Each row gives bulk modulus, maximum zone-centre phonon frequency without LO shift and elastic constant C13 for one of 11 crystals that contain carbon. The numbers were calculated with PBEsol, using VASP 6.6.1.

```
crystal,structure,bulk modulus (GPa),"max. phonon at Γ, no LO shift (cm⁻¹)",C13 (GPa)
TiTaNbC3,I4mm,311.4,696.85,120.1
HfNb2CN2,P-3m1,301.1,658.32,219.6
HfV2C3,P-3m1,295.0,684.56,166.7
ZrHf2C2N,I4mm,261.2,616.85,107.9
Zr2HfC3,I4/mmm,242.1,603.63,106.2
NbAlWC,P-6m2,206.3,671.99,154.0
Si3SnC4,P3m1,192.5,891.66,62.5
ZrTiC,R3m,134.1,599.10,72.1
Zr2HfC,P6_3/mmc,130.4,558.03,67.5
Si2GeC,P-4m2,123.2,622.47,93.4
Sb4C3,R-3m,61.6,560.50,19.9
```

Of all entries, TiTaNbC3 has the highest bulk modulus, 311.4 GPa. Sb4C3 has the lowest one, 61.6 GPa. The elastic constant C13 tends to follow the bulk modulus. Higher values of one mostly come with higher values of the other. Si3SnC4 and Si2GeC go against this tendency. Si3SnC4 has the higher bulk modulus (192.5 GPa against 123.2 GPa), but its elastic constant C13 is lower (62.5 GPa against 93.4 GPa). Averaged over the 3 crystals that contain niobium, the bulk modulus is 272.9 GPa. For the rest it is 180.0 GPa.